The table covers 9 point defects in crystals that contain copper. Its columns give the gap between filled and empty levels and maximum atomic spin moment, as calculated with HISS in the unnamed code. The crystal structures had been relaxed with r2SCAN before these calculations.

| crystal | crystal structure | defect | gap between filled and empty levels (eV) | max. spin moment of an atom (μB) |
|---|---|---|---|---|
| CuGeF6 | P-1 | F vacancy (site 2 of 3), cell of 31 atoms | 0.249 | 0.9 |
| CuSbS2 | Pnma | Mn-doped, cell of 32 atoms | 0.000 | 4.4 |
| Nb2Cu3O8 | P-1 | Ti-doped, cell of 26 atoms | 2.088 | 0.8 |
| Cu2ZnSnSe4 | I-4 | Re-doped, cell of 40 atoms | 1.173 | 0.7 |
| Cu2AgAsS4 | I-42m | S-on-As antisite, cell of 40 atoms | 0.891 | 0.2 |
| Mg2InCuS4 | I-42m | Bi-doped, cell of 32 atoms | 0.000 | 0.3 |
| CuScO2 | P6_3/mmc | far pair of P dopants, cell of 32 atoms | 0.000 | 0.3 |
| Cu2ZnSnS4 | I-4 | W-doped, cell of 32 atoms | 1.560 | 1.3 |
| CuPN2 | I-42d | 5% Ge | 1.137 | 0.2 |

In this table, the gap between filled and empty levels and the maximum atomic spin moment show no clear relation.